Calculated values of band gaps are reported here for 18 crystals that contain selenium. They were obtained with GPAW with local orbitals at the PBEsol level. The mean atomic mass requires no calculation, being determined by the composition of each crystal.

| crystal | structure | mean atomic mass (u) | band gap (eV) |
|---|---|---|---|
| MgZnTeSe | P3m1 | 74.06 | 1.54 |
| SiSe2 | P3_121 | 62.01 | 1.40 |
| ZnSe | P6_3mc | 72.18 | 1.28 |
| TaBiSe2O2 | Pm | 96.64 | 1.04 |
| In2Se3 | P6_1 | 93.31 | 1.01 |
| In2CdSe4 | I-4 | 93.99 | 0.89 |
| Cd5SeS4 | Cm | 76.93 | 0.85 |
| Sb2Se3 | P6_1 | 96.09 | 0.79 |
| In2CdSe4 | Ama2 | 93.99 | 0.43 |
| FeSe2 | Pnnm | 71.26 | 0.33 |
| V2Se5 | I4/mmm | 70.96 | 0.00 |
| Li2NbBiSe6 | P4/m | 78.96 | 0.00 |
| Mn2TeSe | P-6m2 | 79.11 | 0.00 |
| Li2NbVSe6 | P4/m | 63.16 | 0.00 |
| LiPSe2 | C2/m | 48.96 | 0.00 |
| InAu3Se2 | Pmma | 143.95 | 0.00 |
| MnSe | NiAs type | 66.95 | 0.00 |
| Li4AsP3Se8 | Cm | 51.71 | 0.00 |

No clear relation between the band gap and the mean atomic mass is apparent in this table. Averaged over the 4 crystals that contain lithium, the band gap is 0.00 eV. For the other crystals the average is 0.68 eV.